Calculated density, formation energy and mean nearest-neighbour distance for crystals that contain platinum

We calculated the density, formation energy and mean nearest-neighbour distance of 11 crystals that contain platinum with PET-OMat-S, using UPET. The table collects the results. The column with the mean atomic mass needs no calculation. The formula fixes it.

| crystal | mean atomic mass (u) | density (g/cm³) | formation energy (eV/atom) | mean nearest-neighbour distance (Å) |
|---|---|---|---|---|
| CoPd3Pt2Si3 (Pm) | 94.73 | 11.07 | -0.565 | 2.41 |
| Al3Cu2Pt (Fmm2) | 67.19 | 7.76 | -0.333 | 2.46 |
| Pd6Pt2SiGe7 (Cm) | 97.82 | 9.83 | -0.470 | 2.50 |
| FeCoNi4Pt3 (Cm) | 103.87 | 13.65 | -0.123 | 2.56 |
| Fe2NiPt (P4/mmm) | 91.37 | 12.03 | -0.171 | 2.60 |
| AlIn3Pt2 (Cmmm) | 126.93 | 9.87 | -0.555 | 2.68 |
| FePt3 (C2/m) | 160.27 | 18.41 | -0.152 | 2.68 |
| AlAgPtRu (P-43m) | 107.75 | 11.80 | -0.143 | 2.68 |
| MnNi2Pd2Pt3 (Cmmm) | 121.30 | 14.21 | -0.140 | 2.70 |
| Mg2Hg3Pt3 (Pm) | 154.45 | 13.22 | -0.295 | 2.77 |
| AgPt (Pmmn) | 151.48 | 15.21 | -0.023 | 2.80 |

The formation energy ranges from -0.565 eV/atom for CoPd3Pt2Si3 up to -0.023 eV/atom for AgPt. Crystals with a higher formation energy mostly have a higher density too. CoPd3Pt2Si3 and Al3Cu2Pt are one counterexample. The formation energy of Al3Cu2Pt (-0.333 eV/atom) is higher than that of CoPd3Pt2Si3 (-0.565 eV/atom), but the density of Al3Cu2Pt (7.76 g/cm³) is lower than that of CoPd3Pt2Si3 (11.07 g/cm³). A further exception is FeCoNi4Pt3 compared with FePt3. By formation energy, FeCoNi4Pt3 comes out ahead with -0.123 eV/atom against -0.152 eV/atom. Its density is nonetheless lower, 13.65 g/cm³ against 18.41 g/cm³.